# Computed Debye temperature, lattice parameter b, longitudinal speed of sound and mean nearest-neighbour distance: crystals of space group P1 that contain phosphorus

Using SevenNet 0.13.0 with SevenNet-0, we computed Debye temperature, lattice parameter b, longitudinal speed of sound and mean nearest-neighbour distance for 8 crystals of space group P1 that contain phosphorus. The values follow.

| crystal | elastic Debye temperature (K) | b (Å) | longitudinal speed of sound (km/s) | mean nearest-neighbour distance (Å) |
|---|---|---|---|---|
| AlIn3Bi2P2 | 155 | 8.5410 | 3.1 | 2.61 |
| Zn4Sn4Sb2AsP5 | 216 | 7.1969 | 4.0 | 2.47 |
| Al2In4SbAs4P | 225 | 7.3885 | 4.0 | 2.53 |
| Ga3In3As5P | 235 | 7.2538 | 4.0 | 2.51 |
| Ga5InAs5P | 261 | 7.0718 | 4.3 | 2.46 |
| Nb4As3P | 336 | 6.9138 | 5.3 | 2.58 |
| Al3GaIn2P2N4 | 393 | 6.0343 | 5.8 | 2.05 |
| Al10GaInP6N6 | 447 | 6.7234 | 6.6 | 2.07 |

Where the mean nearest-neighbour distance is larger, the lattice parameter b is usually larger too. One case against the tendency is Nb4As3P versus Zn4Sn4Sb2AsP5: mean nearest-neighbour distance 2.58 Å against 2.47 Å, but lattice parameter b 6.9138 Å against 7.1969 Å, so the lattice parameter b of Nb4As3P is smaller. AlIn3Bi2P2 shows the largest mean nearest-neighbour distance here (2.61 Å), while Al3GaIn2P2N4 shows the smallest (2.05 Å).

These calculations say nothing about whether all of the crystals can be made. Some are known only on paper.